## Results for crystals that contain oxygen: band gaps

We calculated the band gaps of 9 crystals that contain oxygen. The calculations used PBEsol and were run in GPAW 26.7.0. Relaxation of the structures was done earlier, with PBE. The mean atomic mass column is not computed. It is fixed by the chemical formula.

```
crystal            structure  mean atomic mass (u)  band gap (eV)
Hf2SiGeO8                R3m                  48.8          4.544
Ta2O5                   Pmm2                  63.1          1.902
SrRuO3                P4/mmm                  47.3          0.000
TaSn2BiO6               Pmm2                  72.3          1.659
Ti2NbVO8                Pmmm                  30.6          0.000
Zr3HfO8                 Amm2                  48.3          4.051
KYTi2O6                 Amm2                  32.0          2.275
CaZrO3      cubic perovskite                  35.9          3.223
MgZn2Cd3O6              P3m1                  49.0          0.000
```

The data give no clear trend between the mean atomic mass and the band gap. Compare Zr3HfO8 (mean atomic mass 48.3 u, band gap 4.051 eV) with MgZn2Cd3O6 (mean atomic mass 49.0 u, band gap 0.000 eV). The mean atomic masses nearly match, the band gaps do not. Band gaps from PBEsol are usually smaller than measured ones.